# Calculated surface energy and mean nearest-neighbour distance for films with (100) faces that contain carbon

The following table gives surface energy and mean nearest-neighbour distance for 11 films with (100) faces that contain carbon, as calculated by SevenNet at the SevenNet-l3i5 level.

\begin{tabular}{lrrrr}
\hline
crystal & crystal structure & film & surface energy (J/m²) & mean nearest-neighbour distance (Å) \\
\hline
Hf2CN(100) & C2/m & 9.7 Å & 2.71 & 2.203 \\
Ti3CN2(100) & C2/m & 9.0 Å & 2.76 & 2.028 \\
LuNi2B2C(100) & I4/mmm & 6.9 Å & 1.83 & 1.819 \\
Zr4CN(100) & Cmmm & 7.6 Å & 1.27 & 2.237 \\
Si3GeC2(100) & Imm2 & 7.8 Å & 1.08 & 1.960 \\
NbCrC(100) & P4/nmm & 4.6 Å & 3.00 & 2.011 \\
Si2GeSnC2(100) & Imm2 & 7.8 Å & 1.27 & 2.028 \\
Ta2Mo2CN(100) & I-4m2 & 8.7 Å & 1.97 & 2.091 \\
CrCS(100) & Pmn2\_1 & 7.2 Å & 0.74 & 1.801 \\
Ti5WC6(100) & C2/m & 19.2 Å & 1.83 & 2.136 \\
Hf4CN(100) & Cmmm & 7.6 Å & 1.42 & 2.199 \\
\hline
\end{tabular}

The values of mean nearest-neighbour distance give no clear indication of surface energy here. Among the crystals listed, mean nearest-neighbour distance is largest for Zr4CN(100) and smallest for CrCS(100), with 2.237 Å and 1.801 Å respectively.